For this exercise we took 18 crystals of three elements and calculated their effective electron mass, effective hole mass and band gap with LDA, using SIESTA. The results are in the table. As a first step, done beforehand, the crystal structures had been relaxed with PBE+D3(BJ). Note for beginners: the mean atomic mass was obtained from the chemical formula alone, not from the calculations.

| crystal | structure | mean atomic mass (u) | electron mass (mₑ) | hole mass (mₑ) | band gap (eV) |
|---|---|---|---|---|---|
| TaSbF8 | P2/m | 45.5 | 1.08 | 1.328 | 2.28 |
| SiSeS | Pbam | 46.4 | 0.77 | 1.213 | 1.89 |
| SbSI | Pnma | 93.6 | 0.30 | 0.571 | 1.41 |
| Ga2SeS | P3m1 | 62.6 | 0.14 | 0.260 | 0.89 |
| W3MoS8 | Cm | 75.3 | 0.60 | 0.641 | 0.81 |
| WMoS4 | R3m | 68.0 | 0.58 | 0.637 | 0.76 |
| Sn3Se2S4 | P3m1 | 71.4 | 0.32 | 0.602 | 0.72 |
| W4Se7S | P3m1 | 110.0 | 0.49 | 0.908 | 0.71 |
| W3MoO8 | Imm2 | 64.6 | 0.63 | 0.470 | 0.70 |
| Ga3Te2Se | Cm | 90.6 | 0.19 | 0.275 | 0.69 |
| MgPbO2 | Amm2 | 65.9 | 0.43 | 0.723 | 0.66 |
| Mo4SeS7 | P3m1 | 57.3 | 0.62 | 0.889 | 0.59 |
| MgSnO2 | Amm2 | 43.8 | 0.23 | 0.619 | 0.53 |
| Sn4Se3S5 | P3m1 | 72.7 | 0.31 | 0.574 | 0.47 |
| WMoO4 | P-3m1 | 57.3 | 0.63 | 0.520 | 0.40 |
| Mo2TeSe3 | P-3m1 | 92.7 | 0.67 | 1.004 | 0.38 |
| AgSbO2 | P4mm | 65.4 | 0.70 | 0.624 | 0.38 |
| In2SeS | P-6m2 | 85.2 | 0.08 | 0.126 | 0.36 |

Next we compared the effective electron mass with the effective hole mass. Crystals with a larger effective electron mass mostly had a larger effective hole mass as well, though not in every case. The trend breaks for W3MoO8 and MgPbO2. Although the effective electron mass of W3MoO8 is larger (0.63 mₑ, compared with 0.43 mₑ for MgPbO2), the effective hole mass of W3MoO8 is smaller (0.470 mₑ, compared with 0.723 mₑ). The mean effective electron mass was 0.69 mₑ for the 3 crystals that contain antimony and 0.45 mₑ for all the others.